## Exercise: bulk modulus, volume per atom, Young's modulus and Poisson's ratio of crystals of two elements

The table lists 12 crystals of two elements together with their bulk modulus, volume per atom, Young's modulus and Poisson's ratio. All values were calculated with PBE in VASP 6.6.1.

| crystal | bulk modulus (GPa) | volume per atom (Å³) | Young's modulus (GPa) | Poisson's ratio |
|---|---|---|---|---|
| VSi2 (P6_422) | 174.88 | 12.769 | 347.2 | 0.169 |
| NaH (rock salt) | 23.65 | 14.079 | 46.2 | 0.174 |
| TiAl3 (I4/mmm) | 106.16 | 15.926 | 205.3 | 0.178 |
| TbN (rock salt) | 143.34 | 14.784 | 266.3 | 0.190 |
| FeSi2 (P4/mmm) | 183.00 | 12.515 | 303.2 | 0.224 |
| VB (rock salt) | 232.69 | 9.822 | 354.7 | 0.246 |
| TaMo2 (Fmmm) | 239.23 | 16.525 | 261.0 | 0.318 |
| ScGa (CsCl type) | 76.59 | 18.945 | 82.7 | 0.320 |
| Ba2Te3 (I4_1md) | 24.33 | 39.824 | 24.4 | 0.333 |
| Ta2Mo (Fmmm) | 212.39 | 17.384 | 186.1 | 0.354 |
| MnO (R-3m) | 147.79 | 10.904 | 125.0 | 0.359 |
| Cu2O (Pn-3m) | 110.81 | 13.330 | 23.6 | 0.464 |

Of all the crystals, TaMo2 has the highest bulk modulus, with 239.23 GPa. At the other end stands NaH, with 23.65 GPa. The bulk modulus and the Young's modulus go roughly hand in hand here. A higher bulk modulus generally comes with a higher Young's modulus. An exception to the trend: TaMo2 has a higher bulk modulus than VSi2 (239.23 GPa against 174.88 GPa), but a lower Young's modulus (261.0 GPa against 347.2 GPa). We find the same kind of exception for Ta2Mo and TbN. Here Ta2Mo has the higher bulk modulus, 212.39 GPa compared with 143.34 GPa. Its Young's modulus should then follow the tendency. Instead, the Young's modulus of Ta2Mo is lower, at 186.1 GPa compared with 266.3 GPa for TbN.